The table lists the maximum zone-centre phonon frequency without LO shift and lattice parameter a of 11 crystals of space group P-6m2 that contain sulfur, calculated with r2SCAN+rVV10 in VASP. The mean atomic mass column was determined from the composition alone and did not depend on the calculations.

```
crystal  max. phonon at Γ, no LO shift (cm⁻¹)  mean atomic mass (u)  a (Å)
In2SeS                                 281.16                 85.17   3.95
InS                                    297.02                 73.44   3.87
Ga2TeS                                 318.57                 74.78   3.84
GaInS2                                 340.66                 62.17   3.72
Ga2SeS                                 352.21                 62.62   3.67
TaSnS4                                 391.82                 71.32   3.45
WSnS4                                  411.39                 71.80   3.37
MoSnS4                                 432.76                 57.15   3.38
MoSeS                                  459.54                 68.99   3.24
WMoS4                                  471.43                 68.01   3.17
Al2SeS                                 484.93                 41.25   3.65
```

With 3.95 Å, In2SeS showed the largest lattice parameter a of all entries. At the other end, the lattice parameter a of WMoS4 was 3.17 Å. In most cases, a larger lattice parameter a was accompanied by a lower maximum zone-centre phonon frequency without LO shift. Compared with WSnS4, Al2SeS had a larger lattice parameter a (3.65 Å against 3.37 Å) but a higher maximum zone-centre phonon frequency without LO shift (484.93 cm⁻¹ against 411.39 cm⁻¹), contrary to the trend. For the 3 crystals that contain molybdenum, the lattice parameter a averaged 3.26 Å. The other crystals averaged 3.69 Å.